## Volume per atom and minimum direct gap of crystals that contain strontium

This table covers 8 crystals that contain strontium. Their volume per atom and minimum direct gap were calculated with PBE+rVV10L using VASP.

| crystal | structure | volume per atom (Å³) | minimum direct gap (eV) |
|---|---|---|---|
| SrZn2As2 | P-3m1 | 22.656 | 0.263 |
| SrZrBr2O2 | P4mm | 20.890 | 2.112 |
| SrZn2N2 | P-3m1 | 13.685 | 0.454 |
| Sr2HfTiO6 | P4mm | 13.153 | 2.110 |
| Sr2TiSnO6 | P4/mmm | 12.973 | 2.265 |
| SrTiO3 | Amm2 | 12.196 | 2.347 |
| SrTiO3 | P4mm | 12.187 | 2.270 |
| SrTiO3 | cubic perovskite | 12.149 | 2.132 |

A larger minimum direct gap goes, on the whole, with a smaller volume per atom. SrTiO3 (Amm2) runs against this tendency: its minimum direct gap of 2.347 eV is larger than that of SrTiO3 (cubic perovskite) (2.132 eV), yet its volume per atom, 12.196 Å³, is larger than the 12.149 Å³ of SrTiO3 (cubic perovskite). SrZrBr2O2 and SrTiO3 (cubic perovskite) have nearly the same minimum direct gap, 2.112 eV and 2.132 eV, but clearly different volumes per atom, 20.890 Å³ and 12.149 Å³. The minimum direct gap ranges from 0.263 eV for SrZn2As2 to 2.347 eV for SrTiO3 (Amm2). Split by whether they contain titanium, the crystals give mean minimum direct gaps of 2.225 eV for the 5 that do and 0.943 eV for the others.